## Calculated elastic constant C11, formation energy and volume per atom of crystals of space group P4/mmm

For 11 crystals of space group P4/mmm, elastic constant C11, formation energy and volume per atom were computed. The method was PET-OMat-S, and the program was UPET 0.3.1. The table shows the results.

```
crystal,C11 (GPa),formation energy (eV/atom),volume per atom (Å³)
Ga3InN4,367.02,0.0933,10.735
Mo2SiN,283.89,0.4436,13.058
CuRuSi2,250.13,-0.1489,13.024
AlNi6Au,234.29,-0.1659,11.901
CoRuSi4,204.52,-0.3510,14.071
Mn4FeNi5,201.63,-0.0368,12.089
MnGa2Cu,188.63,-0.0900,13.532
Al4Ni5Cu,180.55,-0.5325,11.846
Cr5AlSi4,177.04,-0.0678,12.458
LuPtSn2,131.45,-0.6030,21.572
NaLaPI,93.82,-1.2383,30.441
```

Sorted by elastic constant C11, the crystals show a mostly rising formation energy. A crystal with a higher elastic constant C11 usually has a higher formation energy. Compare CoRuSi4 and Cr5AlSi4. For CoRuSi4, the elastic constant C11 is 204.52 GPa, for Cr5AlSi4 it is 177.04 GPa. So the elastic constant C11 of CoRuSi4 is higher. But the formation energy of CoRuSi4, -0.3510 eV/atom, is lower than that of Cr5AlSi4, -0.0678 eV/atom. Ga3InN4 has the highest elastic constant C11 in the table, 367.02 GPa. The lowest elastic constant C11 belongs to NaLaPI, with 93.82 GPa.